Crystals of space group P-4m2: maximum zone-centre phonon frequency without LO shift and band gap

For 12 crystals of space group P-4m2 we calculated the maximum zone-centre phonon frequency without LO shift and band gap with PBE, using Quantum ESPRESSO, and the results are collected in the following table. The column with the mean atomic mass needs no calculation, since the formula fixes it.

```
crystal,"max. phonon at Γ, no LO shift (cm⁻¹)",band gap (eV),mean atomic mass (u)
NbAlO4,709.29,2.196,31
GeSiC2,764.53,1.512,31
AlInP2,401.02,1.560,51
B2SbAs,657.36,0.852,55
HfSiC2,732.36,0.000,58
HfSnO4,662.66,1.775,60
CuInS2,287.67,0.000,61
ZrHfS4,370.46,0.852,66
In2PN,417.06,0.000,69
Zn2TeS,249.03,0.875,73
GaInAs2,224.53,0.000,84
AlGaBi2,274.92,0.000,129
```

The highest maximum zone-centre phonon frequency without LO shift belongs to GeSiC2 (764.53 cm⁻¹). The lowest maximum zone-centre phonon frequency without LO shift belongs to GaInAs2 (224.53 cm⁻¹). Crystals with a higher maximum zone-centre phonon frequency without LO shift mostly have a lower mean atomic mass. HfSnO4 and AlInP2 go against this. Although HfSnO4 has the higher maximum zone-centre phonon frequency without LO shift of the two, 662.66 cm⁻¹ against 401.02 cm⁻¹, its mean atomic mass is higher, 60 u against 51 u. If we split the table, the 3 crystals that contain sulfur come to a mean maximum zone-centre phonon frequency without LO shift of 302.39 cm⁻¹, compared with 538.19 cm⁻¹ for the others.